The table lists the minimum direct gaps of 14 crystals of four elements, calculated with rSCAN in VASP. Before the calculations, each crystal structure was relaxed with PBE+D3(BJ). Unlike the other columns, the mean atomic mass comes directly from the formula, not from the calculations.

| crystal | structure | mean atomic mass (u) | minimum direct gap (eV) |
|---|---|---|---|
| WMoSe3S | P3m1 | 91 | 1.570 |
| Cd2Hg2I5Cl3 | Pmm2 | 114 | 1.530 |
| Ti2BrN2Cl | R3m | 40 | 1.502 |
| Cu2WSe2S2 | Fmm2 | 76 | 1.478 |
| PtSnSeS3 | P3m1 | 81 | 1.425 |
| HfTiN2Cl2 | P2_1/m | 54 | 1.416 |
| W2Mo2Se5S3 | P3m1 | 88 | 1.179 |
| W3MoTe2Se6 | Pmm2 | 115 | 1.049 |
| HfPtSe3S | P3m1 | 107 | 1.039 |
| WMoTe2Se2 | Imm2 | 115 | 1.015 |
| Al2CdSiO6 | P-3m1 | 29 | 0.929 |
| Al2HgSiO6 | P-3m1 | 38 | 0.693 |
| Bi4Te4SeS | C2/m | 146 | 0.292 |
| TiSnSeS3 | P3m1 | 57 | 0.260 |

No consistent trend connects the mean atomic mass with the minimum direct gap here.